This table holds density of states near the Fermi level and maximum atomic spin moment for 12 crystals of three elements. The values come from r2SCAN calculations run in VASP 6.6.1. These calculations start from structures that had already been relaxed with PBE.

\begin{tabular}{lrrr}
\hline
crystal & structure & DOS within 0.2 eV of the Fermi level (states/eV per atom) & max. spin moment of an atom (μB) \\
\hline
Fe2NiRu & P4/mmm & 0.945 & 3.22 \\
LaOs3Pb2 & P6/mmm & 0.891 & 0.84 \\
Cr2HF & P-4m2 & 0.870 & 3.03 \\
BaMn2As2 & I4/mmm & 0.716 & 3.34 \\
V3C2F & P-4m2 & 0.555 & 1.26 \\
Mn2PBr & R3m & 0.554 & 4.40 \\
MnFe4Co3 & Cmm2 & 0.508 & 3.04 \\
TaMnP2 & P-3m1 & 0.497 & 2.73 \\
Fe3TeO6 & R3 & 0.494 & 3.90 \\
MnSnS3 & R3 & 0.462 & 4.26 \\
TiFeH2 & Pmma & 0.327 & 1.82 \\
Be3CuO4 & Amm2 & 0.268 & 0.60 \\
\hline
\end{tabular}

Fe2NiRu tops the table in density of states near the Fermi level with 0.945 states/eV per atom, while Be3CuO4 comes last with 0.268 states/eV per atom. Knowing the maximum atomic spin moment of a crystal in this table tells little about its density of states near the Fermi level. A close match in maximum atomic spin moment does not mean a close density of states near the Fermi level: Cr2HF (3.03 μB, 0.870 states/eV per atom) and MnFe4Co3 (3.04 μB, 0.508 states/eV per atom) show this.